# Table of mean nearest-neighbour distance and density for crystals that contain silicon

The table lists mean nearest-neighbour distance and density for 20 crystals that contain silicon, all calculated with PBEsol in VASP 6.6.1.

```
crystal      structure  mean nearest-neighbour distance (Å)  density (g/cm³)
Ca5Si3          I4/mcm                                2.899             2.27
TiTaNbSi3         I4mm                                2.522             6.85
Ta2NbSi3Ge3         C2                                2.598             9.26
Si4Ge2PbC3       I-4m2                                2.078             5.34
Si2GeSnSe8        Pmmm                                2.491             5.26
Zr2HfPdSi4          Pm                                2.538             7.26
SiGe              Pnnm                                2.365             3.94
ZrCo5NiSi6        Cmm2                                2.351             6.66
SiSn3O8          P-4m2                                1.787             2.79
V2Si          P6_3/mmc                                2.446             5.68
Si5Pb3            Pmm2                                2.485             5.96
Re2SiGe           P2_1                                2.425            13.98
TiSi2SnO8         Pmmm                                1.848             5.03
Hf3Co3Si2Ge        P-6                                2.489            10.93
NiSi2           P4/mmm                                2.361             4.91
Zr2TiTaSi8          P2                                2.564             5.82
Ni2PtSi6        I4/mmm                                2.363             6.33
MgAl2Si2         P-3m1                                2.555             2.37
NiPtSi              Pm                                2.311            12.25
NiPtSi3           P3m1                                2.337             7.89
```

The density and the mean nearest-neighbour distance did not follow each other in any clear way here. Of the crystals listed, Re2SiGe had the highest density, 13.98 g/cm³, and Ca5Si3 the lowest density, 2.27 g/cm³.